## Sheets that contain titanium: layer spacing and work function

Here are the layer spacing and work function for 8 sheets that contain titanium. All values were calculated with PBE+D3(BJ), using VASP 6.6.1.

```
crystal         form  layer spacing (Å)  work function (eV)
TiTe2       2 layers               6.46                 4.8
TiVTe4      2 layers               6.45                 4.8
ZrTiTe4     2 layers               6.52                 4.9
HfTiSe3S    2 layers               5.95                 5.4
TiBr3       2 layers               6.25                 4.9
Ti3SnS8     2 layers               5.65                 6.1
ZrTiAs2Br2  2 layers               6.19                 4.9
TiSe2       5 layers               5.90                 5.3
```

The smallest layer spacing belongs to Ti3SnS8, at 5.65 Å. The largest belongs to ZrTiTe4, at 6.52 Å. Looking down the columns, the crystals with the larger work function usually have the smaller layer spacing.

This does not hold for ZrTiTe4 and TiVTe4. Although ZrTiTe4 has a larger work function, 4.9 eV against 4.8 eV, its layer spacing of 6.52 Å is larger than the 6.45 Å of TiVTe4. Taking the 3 crystals that contain tellurium on their own, their layer spacing averages 6.48 Å, against 5.99 Å for the rest.